For 10 crystals of space group R-3m, the mean nearest-neighbour distance and density were calculated with MACE-MPA-0+D3(BJ). The calculations were done in MACE. The table shows the results. Unlike the other values, the mean atomic mass is not a result of the calculations. It is taken from the formula.

| crystal | mean atomic mass (u) | mean nearest-neighbour distance (Å) | density (g/cm³) |
|---|---|---|---|
| NaTlSe2 | 96.3 | 2.89 | 6.491 |
| Sb2Te3 | 125.3 | 3.04 | 6.598 |
| LiGaO2 | 27.2 | 2.04 | 5.132 |
| GaIn3Cd2O8 | 54.8 | 2.11 | 6.728 |
| NaYSe2 | 67.5 | 2.89 | 4.504 |
| Na2BrCl | 40.3 | 2.85 | 2.819 |
| Sr2CuBrO2 | 58.4 | 2.25 | 4.416 |
| CsICl2 | 82.7 | 2.82 | 3.844 |
| KLaTe2 | 108.3 | 3.29 | 4.741 |
| La2Se3 | 102.9 | 2.93 | 5.254 |

The mean nearest-neighbour distance ranges from 2.04 Å for LiGaO2 to 3.29 Å for KLaTe2. The columns for mean atomic mass and mean nearest-neighbour distance show a trend. The mean nearest-neighbour distance mostly increases as the mean atomic mass increases. One exception can be seen when Sr2CuBrO2 is compared with Na2BrCl. Sr2CuBrO2 has the higher mean atomic mass, 58.4 u against 40.3 u. But its mean nearest-neighbour distance is smaller, 2.25 Å against 2.85 Å.